This memo covers 15 crystals that contain silicon. For each one the table gives the mean nearest-neighbour distance and maximum atomic spin moment, calculated with PBEsol in VASP 6.6.1.

| crystal | mean nearest-neighbour distance (Å) | max. spin moment of an atom (μB) |
|---|---|---|
| Co6Ni2Si3Ge (Pm) | 2.299 | 0.476 |
| Fe3Si (Pm-3n) | 2.287 | 2.053 |
| Co8Si3Ge (Pm) | 2.294 | 0.327 |
| ZrVW2Si4 (Pm) | 2.504 | 0.406 |
| MnCoSiGe (P2_1) | 2.323 | 1.258 |
| Mn2GaCo4Si (R-3m) | 2.384 | 2.776 |
| EuPd2Si2 (I4/mmm) | 2.569 | 6.415 |
| MnFeW2Si4 (Pmc2_1) | 2.392 | 1.151 |
| Nb3Co3SiGe2 (P-6) | 2.436 | 0.072 |
| Y2Fe3Ru3Si4 (P2/m) | 2.456 | 1.416 |
| Co4SiGe (Pmn2_1) | 2.310 | 0.388 |
| ZrVIrSi2 (I-4m2) | 2.475 | 1.619 |
| VNi2Pd3Si2Ge (Pm) | 2.381 | 0.997 |
| LiRu3Si2 (P6/mmm) | 2.525 | 0.328 |
| ScMn6Si3Sn3 (P-6m2) | 2.556 | 2.053 |

I see no clear relation between mean nearest-neighbour distance and maximum atomic spin moment in this table. Averaged over the 6 crystals that contain germanium, the maximum atomic spin moment is 0.586 μB, against 2.024 μB for the rest. EuPd2Si2 has the largest maximum atomic spin moment in the table, at 6.415 μB, and Nb3Co3SiGe2 the smallest maximum atomic spin moment, at 0.072 μB.